# Computed maximum gap near the Fermi level, distance to the site's neighbours and change in volume per atom for a set of titanium-doped crystals that contain tellurium

The following data cover 9 titanium-doped crystals that contain tellurium. For each crystal they give the maximum gap near the Fermi level, distance to the site's neighbours and change in volume per atom, calculated with r2SCAN in the unnamed plane-wave code.

```
crystal      crystal structure                      defect  max. gap near the Fermi level (eV)  mean distance to neighbours (Å)  change in volume (%)
SrZrTeO6                  P312  Ti-doped, cell of 54 atoms                                3.28                            1.979                -1.070
Sc6TeO12                   R-3  Ti-doped, cell of 38 atoms                                2.21                            2.001                 0.023
GaInTe2                 I4/mcm  Ti-doped, cell of 32 atoms                                0.22                            2.636                 0.852
ZnCuAgSnTe4                I-4  Ti-doped, cell of 32 atoms                                0.26                            2.647                -1.470
GaInAg2Te4                 I-4  Ti-doped, cell of 40 atoms                                0.50                            2.689                 0.471
Mg2AlAgTe4               I-42m  Ti-doped, cell of 40 atoms                                0.74                            2.699                 0.561
ZnTe               zinc blende  Ti-doped, cell of 32 atoms                                0.99                            2.761                 1.178
MgTe                  wurtzite  Ti-doped, cell of 48 atoms                                1.54                            2.815                 0.144
GeTe                       R3m  Ti-doped, cell of 32 atoms                                0.35                            2.966                -1.044
```

Of the crystals listed, Ti-doped SrZrTeO6 has the largest maximum gap near the Fermi level, at 3.28 eV. The smallest maximum gap near the Fermi level belongs to Ti-doped GaInTe2, at 0.22 eV. No systematic trend links the maximum gap near the Fermi level to the distance to the site's neighbours in this set. The mean maximum gap near the Fermi level is 0.50 eV over the 3 crystals that contain silver. Over all other crystals it is 1.43 eV.